This table collects calculated minimum direct gaps for 6 crystals of three elements, obtained with revPBE+D3(BJ) as implemented in SIESTA 5.4.2. With PBE+D3(BJ), the crystal structures had been relaxed prior to the calculations reported here. No calculation is needed for the mean atomic mass, which is determined by the formula.

| crystal | minimum direct gap (eV) | mean atomic mass (u) |
|---|---|---|
| In2SeS (Cm) | 0.70 | 85.17 |
| AlB3N4 (Imm2) | 2.86 | 14.43 |
| GaInSe2 (P-3m1) | 0.53 | 85.62 |
| Ga2TeSe (P3m1) | 0.48 | 86.50 |
| MgSn2O3 (Cmc2_1) | 1.69 | 51.62 |
| InBiSe3 (R3m) | 0.87 | 112.14 |

Across the table, minimum direct gap and mean atomic mass tend to move in opposite directions: where the minimum direct gap is larger, the mean atomic mass is mostly lower. This does not hold for InBiSe3 and GaInSe2. The minimum direct gap of InBiSe3 is larger (0.87 eV against 0.53 eV), while its mean atomic mass is higher (112.14 u against 85.62 u).